Crystals of space group I-4 and their calculated formation energy, mean nearest-neighbour distance and band gap

Below are the formation energy, mean nearest-neighbour distance and band gap of 16 crystals of space group I-4. All values were calculated at the PBEsol level with GPAW.

```
crystal     formation energy (eV/atom)  mean nearest-neighbour distance (Å)  band gap (eV)
Al2AsPO8                         -2.29                                 1.64          4.684
V2AsPO8                          -1.80                                 1.68          0.703
TiGeO4                           -2.29                                 1.77          3.948
YV2BiO8                          -2.50                                 1.83          2.323
YScAg2H8                         -0.27                                 1.88          0.795
SrMo2PbO8                        -2.23                                 1.90          2.894
ZrHf2TiO8                        -3.42                                 1.97          3.400
Be2SiSnAs4                       -0.17                                 2.31          0.580
MgSi2GeP4                        -0.15                                 2.32          0.000
MgCdSi2P4                        -0.32                                 2.32          1.326
Mg2SiPbP4                        -0.25                                 2.37          0.888
SnPbS4                           -0.14                                 2.43          0.843
CdHgSnSe4                        -0.37                                 2.59          0.356
GeSnTe4                           0.00                                 2.64          0.000
MgHgPb2As4                        0.02                                 2.64          0.000
LiAl2AgTe4                       -0.48                                 2.65          1.778
```

ZrHf2TiO8 shows the lowest formation energy (-3.42 eV/atom), and MgHgPb2As4 the highest (0.02 eV/atom). There is a general tendency for the formation energy to be lower in crystals whose band gap is larger, with some departures. An exception is SnPbS4: its band gap (0.843 eV) is larger than that of CdHgSnSe4 (0.356 eV), yet its formation energy (-0.14 eV/atom) is higher than that of CdHgSnSe4 (-0.37 eV/atom). For the 6 crystals that contain oxygen, the formation energy averages -2.42 eV/atom. The remaining crystals average -0.21 eV/atom.